This table collects volume per atom and density for 10 crystals of space group Imm2, all obtained from HSE06 calculations in VASP.

| crystal | volume per atom (Å³) | density (g/cm³) |
|---|---|---|
| TaNbAs2 | 17.14 | 10.264 |
| BaSr3Ni4O8 | 14.47 | 5.472 |
| In2BP3 | 20.05 | 4.601 |
| AlGa2As2P | 22.00 | 4.369 |
| Al2GaAs3 | 22.87 | 4.217 |
| Ga2BP3 | 17.02 | 3.955 |
| Al4GaAs3P2 | 21.83 | 3.532 |
| Al2GaP3 | 20.43 | 2.934 |
| Al2BP3 | 17.18 | 2.540 |
| Be8S7O | 13.80 | 2.351 |

For these crystals, the density is not a useful indicator of the volume per atom. Density (g/cm³) = 1.6605 × mean atomic mass (u) / volume per atom (Å³). The extremes of density are 10.264 g/cm³ for TaNbAs2 and 2.351 g/cm³ for Be8S7O.

Some of these crystals exist only on paper, and calculations of this kind do not show which ones can be made.